**Table of maximum atomic spin moment and gap between filled and empty levels for antimony-doped crystals**

The table lists the maximum atomic spin moment and gap between filled and empty levels of 16 antimony-doped crystals, calculated with r2SCAN in VASP 6.6.1.

| crystal | crystal structure | defect | max. spin moment of an atom (μB) | gap between filled and empty levels (eV) |
|---|---|---|---|---|
| Sr2SiCN4 | C2/m | Sb-doped, cell of 32 atoms | 0.22 | 0.643 |
| ZnCdTe2 | Cm | Sb-doped, cell of 32 atoms | 0.29 | 0.613 |
| Zn5Te4S | R3m | Sb-doped, cell of 40 atoms | 0.29 | 0.487 |
| Cd5HgSe5S | R3 | Sb-doped, cell of 48 atoms | 0.25 | 0.320 |
| BeAg2SiS4 | I-4 | Sb-doped, cell of 40 atoms | 0.13 | 0.277 |
| CsCrS2 | R-3m | Sb-doped, cell of 28 atoms | 3.20 | 0.192 |
| Si3N4 | P6_3/m | Sb-doped, cell of 28 atoms | 0.23 | 0.174 |
| Mg4Si2GeSnN8 | P1 | Sb-doped, cell of 32 atoms | 0.24 | 0.068 |
| HfVO4 | Pmn2_1 | Sb-doped, cell of 24 atoms | 1.42 | 0.064 |
| NaCrSe2 | R-3m | Sb-doped, cell of 28 atoms | 3.20 | 0.000 |
| CsCdBr3 | P6_3/mmc | Sb-doped, cell of 30 atoms | 0.36 | 0.000 |
| CdTe | zinc blende | Sb-doped, cell of 32 atoms | 0.21 | 0.000 |
| NaTi2BiO6 | R3 | Sb-doped, cell of 40 atoms | 0.23 | 0.000 |
| GeNi2O4 | spinel | Sb-doped, cell of 28 atoms | 1.63 | 0.000 |
| MgCdSe2 | P3m1 | Sb-doped, cell of 36 atoms | 0.24 | 0.000 |
| MgTiO3 | R3c | Sb-doped, cell of 40 atoms | 0.16 | 0.000 |

Sorting the crystals by maximum atomic spin moment reveals no clear pattern in the gap between filled and empty levels.